**Electron affinity, ionisation energy and minimum direct gap of films with (100) faces that contain oxygen**

Listed here are 8 films with (100) faces that contain oxygen with their electron affinity, ionisation energy and minimum direct gap, as calculated with optB88-vdW in SIESTA. The structures used here had been relaxed beforehand with PBEsol, not with the method of the calculations themselves.

```
crystal         crystal structure    film  electron affinity (eV)  ionisation energy (eV)  minimum direct gap (eV)
HfGeO4(100)                  Cmmm  13.1 Å                     6.9                    8.00                    1.101
GeSnO4(100)               P-42_1m   6.9 Å                     6.5                    8.19                    1.716
Ga2O3(100)                   C2/m  17.9 Å                     5.1                    7.27                    2.171
LaNbSi2O8(100)              I-4m2   6.9 Å                     4.8                    7.33                    2.580
Hf2N2O(100)                  C2/m   4.4 Å                     3.3                    4.84                    2.046
SrZrO3(100)                  Pnma  11.6 Å                     2.3                    5.87                    3.585
BaZnSO(100)                  Cmcm   5.9 Å                     2.1                    4.36                    2.246
Sr2ZrHfO6(100)               I4/m   5.7 Å                     1.3                    5.21                    4.120
```

The minimum direct gap ranges from 1.101 eV for HfGeO4(100) to 4.120 eV for Sr2ZrHfO6(100). On the whole, the minimum direct gap is smaller where the electron affinity is larger. The minimum direct gap of Ga2O3(100) is larger than that of Hf2N2O(100) (2.171 eV against 2.046 eV), even though Ga2O3(100) has the larger electron affinity (5.1 eV against 3.3 eV).